Listed below are 7 crystals that contain tin together with their density and mean nearest-neighbour distance, as calculated with r2SCAN in the unnamed code.

| crystal | structure | density (g/cm³) | mean nearest-neighbour distance (Å) |
|---|---|---|---|
| SiGeSn2O8 | Pm | 6.286 | 1.8931 |
| HfZn2SnO6 | R3 | 7.627 | 1.9970 |
| Si3SnPbC3 | Pm | 5.754 | 2.0338 |
| Si6Ge2SnC3 | Cm | 3.923 | 2.0549 |
| SnC | I-4m2 | 6.468 | 2.0883 |
| In2Au2SnSb | P-4m2 | 9.608 | 2.8815 |
| CaSn | Cmcm | 4.348 | 3.0861 |

The mean nearest-neighbour distance is largest for CaSn (3.0861 Å) and smallest for SiGeSn2O8 (1.8931 Å). The density does not follow the mean nearest-neighbour distance in any recognisable way across this set. Compare Si6Ge2SnC3 and SnC: the mean nearest-neighbour distance is 2.0549 Å and 2.0883 Å, nearly identical, whereas the density is 3.923 g/cm³ and 6.468 g/cm³.